For a first look at films with (100) faces, the table shows the electron affinity, minimum direct gap and ionisation energy of 9 of them, as calculated with PBEsol in VASP.

| crystal | crystal structure | film | electron affinity (eV) | minimum direct gap (eV) | ionisation energy (eV) |
|---|---|---|---|---|---|
| K2Na3Cl5(100) | I4/mmm | 8.4 Å | 1.690 | 4.344 | 6.034 |
| SiGe(100) | Imm2 | 7.9 Å, H-capped | 3.463 | 1.113 | 4.576 |
| Ga3In2As5(100) | C2 | 13.8 Å | 3.888 | 0.853 | 4.713 |
| MgCd2Se3(100) | I-4m2 | 6.4 Å | 3.979 | 1.755 | 5.734 |
| InBAsP(100) | Pmn2_1 | 7.4 Å | 4.140 | 1.188 | 5.226 |
| Mg4HgTe5(100) | I-4 | 20.4 Å | 4.162 | 1.545 | 5.554 |
| Al2GaAs3(100) | I-4m2 | 10.0 Å | 4.529 | 1.200 | 5.210 |
| MgZn2O3(100) | Cmc2_1 | 9.7 Å | 4.538 | 1.884 | 6.422 |
| Ga2SeS(100) | Pmn2_1 | 3.7 Å | 4.662 | 1.546 | 5.777 |

Crystals with a higher ionisation energy mostly have a larger minimum direct gap as well. Ga3In2As5(100) and SiGe(100) go against this. With 4.713 eV, Ga3In2As5(100) has the higher ionisation energy (for SiGe(100) it is 4.576 eV), but the minimum direct gap of Ga3In2As5(100), 0.853 eV, is smaller than that of SiGe(100), 1.113 eV.

If you take only the 3 crystals that contain arsenic, their minimum direct gap averages 1.080 eV, compared with 2.031 eV for the rest. The largest minimum direct gap belongs to K2Na3Cl5(100) (4.344 eV), and the smallest to Ga3In2As5(100) (0.853 eV).